Results for point defects in crystals that contain strontium: substitution energy and gap between filled and empty levels

I've put the substitution energy and gap between filled and empty levels of 10 point defects in crystals that contain strontium into the table below. The figures come from r2SCAN calculations run in VASP 6.6.1.

```
crystal	crystal structure	defect	substitution energy (eV)	gap between filled and empty levels (eV)
SrCuAs	P6_3/mmc	Pd-doped, cell of 24 atoms	-0.5	0.00
SrO2	Cmcm	K-doped, cell of 36 atoms	4.1	0.00
SrRu2O6	P-31m	P-doped, cell of 27 atoms	1.9	0.00
Sr2As	I4/mmm	Bi-doped, cell of 30 atoms	0.5	0.00
SrZn2P2	P-3m1	In-doped, cell of 30 atoms	1.3	0.00
Sr2MnO4	I4/mmm	Fe-doped, cell of 28 atoms	2.0	0.00
SrAgAs	P6_3/mmc	Mg-doped, cell of 24 atoms	0.5	0.00
SrWO4	I4_1/a	Lu-doped, cell of 24 atoms	0.8	0.09
SrC2	I4/mmm	Ba-doped, cell of 24 atoms	0.3	2.00
SrCO3	R-3c	Cd-doped, cell of 40 atoms	4.8	4.71
```

Of all the crystals here, Cd-doped SrCO3 has the highest substitution energy (4.8 eV) and Pd-doped SrCuAs the lowest (-0.5 eV). The gap between filled and empty levels does not follow the substitution energy in any clear way in this set. The 5 crystals that contain oxygen have a mean substitution energy of 2.7 eV, compared with 0.4 eV for the rest. The defects are all neutral, and their energies refer to atoms exchanged with the pure elements.